Computed density of states near the Fermi level, net spin moment per atom and degree of spin polarisation near the Fermi level across crystals of space group P6_3/mmc

The table below lists density of states near the Fermi level, net spin moment per atom and degree of spin polarisation near the Fermi level for 11 crystals of space group P6_3/mmc. All values were calculated with LDA in GPAW. The geometries used here come from earlier relaxations with PBEsol.

| crystal | DOS within 0.2 eV of the Fermi level (states/eV per atom) | net moment per atom (μB) | degree of spin polarisation (%) |
|---|---|---|---|
| Co | 0.9 | 1.6 | 61 |
| InCoAu | 0.9 | 0.1 | 27 |
| CoNi3 | 1.5 | 0.9 | 78 |
| MnNi2Sb | 0.7 | 1.0 | 11 |
| MnCoGe | 0.8 | 0.9 | 16 |
| CrGe | 0.6 | 1.0 | 58 |
| Fe2Ge | 1.0 | 1.1 | 43 |
| VPtSi | 1.0 | 0.0 | 1 |
| Fe2Pb | 1.1 | 1.5 | 61 |
| CrNiGe | 0.8 | 0.6 | 3 |
| BaMnS3 | 0.4 | 0.6 | 9 |

The net spin moment per atom and the degree of spin polarisation near the Fermi level broadly rise together: where the net spin moment per atom is larger, the degree of spin polarisation near the Fermi level is mostly higher. Fe2Ge and CoNi3 go against this trend: Fe2Ge has the larger net spin moment per atom of the two (1.1 μB against 0.9 μB), yet its degree of spin polarisation near the Fermi level is lower (43 % against 78 %). Co shows the largest net spin moment per atom in the table, at 1.6 μB, while VPtSi shows the smallest, at 0.0 μB.